**Calculated band gaps of crystals that contain sulfur**

For 8 crystals that contain sulfur, band gaps were computed at the HSE06@PBE level using GPAW 26.7.0 and are summarized in the table. The calculations used structures relaxed at the rVV10 level. The mean atomic masses listed are formula-based values, not calculation results.

```
crystal    structure  mean atomic mass (u)  band gap (eV)
ZrSeS           P3m1                 67.42          1.505
W3MoS8         P-6m2                 75.33          1.425
MoS2        P6_3/mmc                 53.36          1.381
SnSeS           P3m1                 76.58          1.284
ZnSnS2         P-6m2                 62.05          1.228
Pt4SeS3O4       P3m1                 84.96          1.107
Sn4Se3S           Pm                 92.98          1.033
WMoTe3S         P3m1                115.77          0.851
```

The band gap of ZrSeS, 1.505 eV, is the maximum of the set. The minimum, 0.851 eV, belongs to WMoTe3S. Crystals with a higher mean atomic mass tend to have a smaller band gap. Compared with MoS2, ZrSeS has a higher mean atomic mass (67.42 u against 53.36 u), while its band gap is larger (1.505 eV against 1.381 eV).